**Formation energy, volume per atom and net spin moment per atom across a set of crystals of space group Cm**

For 12 crystals of space group Cm the table gives formation energy, volume per atom and net spin moment per atom. The numbers were calculated with PBE+U, run in VASP 6.6.1.

| crystal | formation energy (eV/atom) | volume per atom (Å³) | net moment per atom (μB) |
|---|---|---|---|
| Ba5V3Cr2O15 | −2.816 | 13.54 | 0.28 |
| Mg3Cr8FeO16 | −2.518 | 10.92 | 0.14 |
| Zn4FeCo3O8 | −1.550 | 12.44 | 0.44 |
| Fe4B3SbO10 | −2.077 | 11.61 | 0.00 |
| TiCo4GeO8 | −1.965 | 10.77 | 0.86 |
| Rb6MnFeO5 | −1.458 | 24.08 | 0.08 |
| Co4B3BiO10 | −1.971 | 11.17 | 0.00 |
| CaV4Mn3O12 | −2.464 | 10.70 | 0.95 |
| K3V8O17 | −2.467 | 13.09 | 0.32 |
| Cr2FeCo3O8 | −1.585 | 10.84 | 0.07 |
| Sr4Mg3CoF16 | −3.840 | 14.03 | 0.12 |
| NaV6O15 | −2.325 | 12.69 | 0.04 |

Sorting by net spin moment per atom does not put the volume per atom in any recognisable order.